## The electron affinity, minimum direct gap and ionisation energy of films that contain oxygen

Calculations with vdW-DF-cx in SIESTA supplied the electron affinity, minimum direct gap and ionisation energy for the 11 films that contain oxygen listed here. All structures entered the calculations already relaxed, the relaxation having been done with PBEsol.

```
crystal	crystal structure	film	electron affinity (eV)	minimum direct gap (eV)	ionisation energy (eV)
SiO2(0001)	P3_221	5.5 Å	4.89	3.59	8.4
SiGeO4(110)	C222_1	10.0 Å	4.22	3.89	8.0
ZrGeO4(001)	I4_1/a	5.3 Å	3.55	3.79	7.3
LiNbO3(11-20)	R3c	7.7 Å	4.27	2.81	7.1
AlInO3(11-20)	R3c	10.3 Å	4.82	1.85	6.7
CdSnO3(0001)	R-3	10.0 Å	4.69	1.70	6.4
LiLa2TaO6(010)	P2_1/c	8.6 Å	1.88	3.62	5.4
InAgO2(11-20)	R-3m	9.9 Å	4.63	0.49	5.1
HfO2(100)	P4_2/nmc	8.9 Å	1.70	3.38	5.1
ZrTiO4(001)	P2_1	10.1 Å	1.53	2.70	4.2
ZrO2(010)	P2_1/c	10.4 Å	1.24	2.26	3.5
```

The electron affinity ranges from 1.24 eV for ZrO2(010) to 4.89 eV for SiO2(0001). Read row by row, the table suggests that the electron affinity mostly follows the ionisation energy upward.

One departure from the rule concerns SiGeO4(110) and AlInO3(11-20). Although SiGeO4(110) has the higher ionisation energy (8.0 eV, compared with 6.7 eV), its electron affinity of 4.22 eV is smaller than the 4.82 eV of AlInO3(11-20). Those 3 crystals that contain zirconium average 2.11 eV in electron affinity, while the remaining ones average 3.89 eV.